The minimum direct gap, density and volume per atom shown for these 6 crystals of space group P2_1/c that contain sulfur are calculated values, obtained with rVV10 in the unnamed code. One column stands apart: the mean atomic mass follows from the composition, not from the calculations.

```
crystal	mean atomic mass (u)	minimum direct gap (eV)	density (g/cm³)	volume per atom (Å³)
H2C4SN	12.0	2.80	1.737	11.5
H8C9S	8.2	2.60	1.404	9.7
H3C4S	10.4	2.52	1.511	11.4
GeSnS3	57.5	1.44	3.794	25.2
H2C3S2	14.6	1.22	1.784	13.6
H2C5S2BrN2	19.5	1.16	2.168	14.9
```

No other crystal in the table reaches the minimum direct gap of H2C4SN, 2.80 eV, and none falls below that of H2C5S2BrN2, 1.16 eV. As a rule, though not without exceptions, the minimum direct gap is smaller where the mean atomic mass is higher. H2C4SN and H8C9S do not fit the pattern. The mean atomic mass of H2C4SN, 12.0 u, is higher than that of H8C9S, 8.2 u, but its minimum direct gap is larger: 2.80 eV versus 2.60 eV.